### Films that contain copper and their calculated density of states near the Fermi level and mean nearest-neighbour distance

Calculations with PBE in VASP 6.6.1 yielded the density of states near the Fermi level and mean nearest-neighbour distance of 10 films that contain copper, which are listed below.

| crystal | crystal structure | film | DOS within 0.2 eV of the Fermi level (states/eV per atom) | mean nearest-neighbour distance (Å) |
|---|---|---|---|---|
| Sr2CuO3(100) | Immm | 7.1 Å | 0.260 | 2.0873 |
| Cu4GeSb(001) | – | 12 Å, Ge at the surface | 0.309 | 2.5624 |
| CuAgAu2Sn2(100) | Immm | 6.1 Å | 0.326 | 2.7320 |
| InCuAu(001) | Cmcm | 11.3 Å | 0.366 | 2.7604 |
| Al2Cu(101) | – | 10 Å, Cu at the surface | 0.406 | 2.5184 |
| Al4CuRu(100) | I422 | 6.0 Å | 0.665 | 2.5105 |
| CuSe(10-10) | NiAs type | 13.4 Å | 0.685 | 2.5573 |
| YCu(110) | CsCl type | 12.3 Å | 0.797 | 2.9150 |
| ZnCuSe2(11-20) | R3m | 5.9 Å | 0.944 | 2.3708 |
| CoCu(100) | C2/m | 14.4 Å | 0.987 | 2.4216 |

We find no systematic dependence of the density of states near the Fermi level on the mean nearest-neighbour distance among these crystals. Despite a similar mean nearest-neighbour distance, 2.5624 Å for Cu4GeSb(001) and 2.5573 Å for CuSe(10-10), the two crystals differ considerably in density of states near the Fermi level: 0.309 states/eV per atom and 0.685 states/eV per atom. Among the crystals considered, CoCu(100) has the highest density of states near the Fermi level (0.987 states/eV per atom) and Sr2CuO3(100) the lowest (0.260 states/eV per atom).